# Crystals of space group R3 that contain oxygen: formation energy, band gap on the k-point mesh and net spin moment per atom

Calculated values of formation energy, band gap on the k-point mesh and net spin moment per atom for 7 crystals of space group R3 that contain oxygen follow. Method: PBE+U. Program: VASP 6.6.1. Zero stands for any gap under 0.1 eV. Unlike the other columns, the mean atomic mass comes from the formula alone.

\begin{tabular}{lrrrr}
\hline
crystal & formation energy (eV/atom) & gap on the k-point mesh (eV) & net moment per atom (μB) & mean atomic mass (u) \\
\hline
Nb6FePb2O18 & -2.716 & 2.4 & 0.15 & 48.73 \\
AlNi3B6O15 & -2.313 & 0.4 & 0.12 & 20.32 \\
Mn2AlReO6 & -2.267 & 0.0 & 0.80 & 41.91 \\
TiCdFe2O6 & -2.160 & 2.3 & 0.00 & 36.80 \\
MgCrBi2O6 & -2.053 & 0.0 & 0.20 & 59.03 \\
Ni3PO4F3 & -2.008 & 3.8 & 0.00 & 29.82 \\
FeCo2MoO6 & -1.576 & 0.4 & 0.40 & 36.57 \\
\hline
\end{tabular}

Band gap on the k-point mesh and net spin moment per atom tend to run opposite ways: a larger band gap on the k-point mesh mostly means a smaller net spin moment per atom. Against this, Nb6FePb2O18 has a larger band gap on the k-point mesh than AlNi3B6O15 (2.4 eV against 0.4 eV) but a larger net spin moment per atom (0.15 μB against 0.12 μB).